# Computed minimum direct gap and electron affinity for films that contain silver

For 8 films that contain silver, the table lists minimum direct gap and electron affinity. These are calculated values, obtained with LAK in VASP. Bear in mind that the structures were relaxed with a different method, PBE, before these runs.

```
crystal	crystal structure	film	minimum direct gap (eV)	electron affinity (eV)
Li4AgCl5(100)	I4/mmm	7.5 Å	3.718	2.9
Ag2CO3(001)	P2_1/m	10.0 Å	1.567	4.9
Ag2O(111)	Pn-3m	8.3 Å	0.737	4.6
NaAgCl2(110)	–	8 Å, Ag at the surface	3.034	4.2
CuAgS(010)	Cmcm	3.4 Å	1.821	3.8
K2TaAgS4(010)	Fddd	16.9 Å	2.244	3.1
InAgSe2(110)	I-42d	6.6 Å	1.771	4.2
Ag2SO4(001)	Fddd	12.3 Å	1.804	4.8
```

The minimum direct gap is largest for Li4AgCl5(100), at 3.718 eV, and smallest for Ag2O(111), at 0.737 eV. If you compare two crystals, the one with the larger minimum direct gap usually has the smaller electron affinity. NaAgCl2(110) has a larger minimum direct gap than CuAgS(010) (3.034 eV against 1.821 eV), but its electron affinity, 4.2 eV, is larger than that of CuAgS(010), 3.8 eV. The mean minimum direct gap is 1.369 eV for the 3 crystals that contain oxygen and 2.518 eV for all the others. Although CuAgS(010) and Ag2SO4(001) share nearly the same minimum direct gap, 1.821 eV against 1.804 eV, the electron affinity of CuAgS(010) is 3.8 eV and that of Ag2SO4(001) is 4.8 eV, a clear difference.